## Formation energy and net spin moment per atom of crystals of space group I-4m2

For 15 crystals of space group I-4m2, formation energy and net spin moment per atom were calculated with PBE, using Quantum ESPRESSO 7.5. The table gives the results.

| crystal | formation energy (eV/atom) | net moment per atom (μB) |
|---|---|---|
| Li2InFeSe4 | -0.62 | 0.0 |
| CaCoPdSb2 | -0.41 | 0.0 |
| TiNbO4 | -2.78 | 0.1 |
| TiTaO4 | -2.84 | 0.1 |
| HfCoNiSi2 | -0.72 | 0.1 |
| TiVO4 | -2.67 | 0.2 |
| FeNiB2 | -0.30 | 0.3 |
| NbVO4 | -2.47 | 0.3 |
| Sr2MnReBi4 | -0.08 | 0.3 |
| Sr2MnRePb4 | 0.16 | 0.5 |
| NbCrO4 | -2.33 | 0.5 |
| NbMnO4 | -2.21 | 0.7 |
| CdCo2O3 | -0.72 | 1.0 |
| Li2MnFeO4 | -1.71 | 1.0 |
| MnCdTeSe | -0.38 | 1.2 |

The formation energy ranges from -2.84 eV/atom for TiTaO4 to 0.16 eV/atom for Sr2MnRePb4. Here the formation energy varies without a clear connection to the net spin moment per atom.